Worked example: densities of states near the Fermi level of crystals that contain carbon

For this exercise, 11 crystals that contain carbon were calculated with PBEsol in SIESTA, and the table gives their densities of states near the Fermi level. Before these calculations, the structures were relaxed with a different method, PBE. Keep in mind that the mean atomic mass needs no calculation of this kind, since the formula alone fixes it.

```
crystal	mean atomic mass (u)	DOS within 0.2 eV of the Fermi level (states/eV per atom)
Cr4AlGaC2 (P-6m2)	41	0.8
GeSnC2 (R3m)	54	0.1
MgZr4AlC2 (P-6m2)	55	0.6
WSiC2 (P3m1)	59	0.3
K2Sn2CS (P3m1)	60	0.7
Nb4WC5 (R-3m)	62	0.4
Hf2TiCN2 (P3m1)	74	0.3
Ta3NbC4 (Cmmm)	85	0.3
Hf3TaC4 (R-3m)	96	0.2
TaC (P-62m)	96	0.6
Ta4GeC3 (P-43m)	104	0.4
```

The density of states near the Fermi level does not follow the mean atomic mass in any clear way for these crystals. GeSnC2 and MgZr4AlC2 have nearly the same mean atomic mass (54 u and 55 u), but clearly different densities of states near the Fermi level (0.1 states/eV per atom and 0.6 states/eV per atom). These results do not settle whether each crystal can be made, and a few of them exist only on paper.